Films that contain cadmium: surface energy and band gap

The table holds the surface energy and band gap of 13 films that contain cadmium. All values are my own calculations with PBEsol, run in GPAW 26.7.0.

```
crystal          crystal structure    film  surface energy (J/m²)  band gap (eV)
CdO(001)                 rock salt   7.0 Å                  0.705           0.00
CdPdO3(010)                     Cc  21.3 Å                  0.520           0.00
CdAu(11-20)                WC type  10.6 Å                  0.844           0.00
CdCoNiGe(110)                 P4mm   6.0 Å                  1.334           0.00
CdGeAs2(110)                 I-42d  12.6 Å                  0.579           0.58
CdSnAs2(110)                 I-42d   8.7 Å                  0.546           0.58
Cd5Te4Se(010)                  R3m   6.8 Å                  0.297           1.47
CaCdAsBr(11-20)              P-6m2   9.6 Å                  0.091           1.50
CdTe(110)              zinc blende   7.0 Å                  0.299           1.52
Cd3SeS2(100)                  Imm2   8.4 Å                  0.389           1.55
MgCdSe2(11-20)                P3m1  10.7 Å                  0.387           1.85
ZnCdSeS(11-20)                P3m1   6.1 Å                  0.401           2.10
V2Cd2O7(110)                  C2/m  10.9 Å                  0.462           2.58
```

The surface energy ranges from 0.091 J/m² for CaCdAsBr(11-20) to 1.334 J/m² for CdCoNiGe(110). I see the band gap and the surface energy moving in opposite directions in most cases: a crystal with a larger band gap usually has a lower surface energy. An exception I find is V2Cd2O7(110), whose band gap (2.58 eV) is larger than that of Cd5Te4Se(010) (1.47 eV) while its surface energy (0.462 J/m²) is higher than that of Cd5Te4Se(010) (0.297 J/m²).